## Minimum direct gaps in crystals that contain aluminium

Using Quantum ESPRESSO and LDA, I worked out the minimum direct gaps of 9 crystals that contain aluminium. The results are gathered in the table. The atomic positions and cells had been relaxed with PBEsol before I ran these calculations. Unlike the other values, the mean atomic mass comes straight from the chemical formula.

```
crystal	structure	minimum direct gap (eV)	mean atomic mass (u)
ScAlN2	Pmc2_1	2.2	25.0
AlP	Pa-3	1.0	29.0
ScAl2InN4	P2/m	1.9	33.7
LaAlO3	R-3c	4.0	42.8
Al3BAs4	Amm2	0.4	48.9
YAlIn2N4	Pm	0.7	50.2
AlIn2SbP2	Imm2	0.2	73.4
Al2GaSb2As	Cm	0.7	73.7
Al4InSb5	R3m	0.7	83.2
```

The minimum direct gap and the mean atomic mass largely move against each other: the larger the one, the lower the other, as a rule. The tendency does not hold for LaAlO3 compared with AlP. Although the minimum direct gap of LaAlO3 is larger (4.0 eV against 1.0 eV), its mean atomic mass, 42.8 u, is higher than the 29.0 u of AlP. I found another exception in Al2GaSb2As and Al3BAs4. Although Al2GaSb2As has the larger minimum direct gap of the two, 0.7 eV versus 0.4 eV, its mean atomic mass is higher: 73.7 u against 48.9 u for Al3BAs4. Averaging the minimum direct gap gives 0.5 eV for the 3 crystals that contain antimony and 1.7 eV for all the others. If I sort the table by minimum direct gap, LaAlO3 comes out on top at 4.0 eV and AlIn2SbP2 at the bottom at 0.2 eV.